Below are 12 crystals of space group P3m1 that contain carbon with their lattice parameter a and density. The values come from calculations with PET-OMat-S, run in UPET 0.3.1. Unlike the other values, the mean atomic mass follows directly from the formula.

```
crystal      a (Å)  mean atomic mass (u)  density (g/cm³)
Ti3V5C4       2.96                 37.20            5.320
Nb4WCN4       2.97                 62.35            9.346
Ti2VCN2       3.00                 31.12            5.448
TiAl2W3C2     3.02                 84.67           10.419
Ti2AlW2C3     3.06                 65.80            9.067
Ti2Ta3Nb3C4   3.11                 80.45            9.615
Ta3Mo3Si2C4   3.12                 77.91           10.394
HfTaVC3       3.15                 74.40           11.343
WGeC2         3.20                 70.12            9.105
HfNb5Ge3C3    3.24                 74.75            7.057
Hf8Al2C3N3    3.24                 97.50           11.380
Si3C          3.39                 24.07            2.708
```

At 11.380 g/cm³, the density of Hf8Al2C3N3 is the highest here. The density of Si3C, 2.708 g/cm³, is the lowest. Most pairs of crystals follow one pattern. The one with the higher density also has the higher mean atomic mass. Compare Nb4WCN4 and HfNb5Ge3C3. The density is higher for Nb4WCN4 (9.346 g/cm³) than for HfNb5Ge3C3 (7.057 g/cm³). The mean atomic mass is lower for Nb4WCN4 (62.35 u) than for HfNb5Ge3C3 (74.75 u). Density is mean atomic mass over volume per atom. The atoms of HfNb5Ge3C3 are heavier than those of Nb4WCN4. But the volume per atom is 17.6 Å³, against 11.1 Å³. So HfNb5Ge3C3 is the less dense of the two. HfTaVC3 against Ti2Ta3Nb3C4 is a further exception. For HfTaVC3 the density is 11.343 g/cm³, for Ti2Ta3Nb3C4 it is 9.615 g/cm³, so HfTaVC3 has the higher density. The mean atomic mass of HfTaVC3 is 74.40 u, which is lower than 80.45 u. Although its atoms are heavier, Ti2Ta3Nb3C4 is less dense than HfTaVC3. The volume per atom decides this. It is 13.9 Å³ for Ti2Ta3Nb3C4 and 10.9 Å³ for HfTaVC3. Density equals mean atomic mass over volume per atom. Of these crystals, 3 contain tantalum. Their mean density is 10.451 g/cm³, against 7.761 g/cm³ for the others.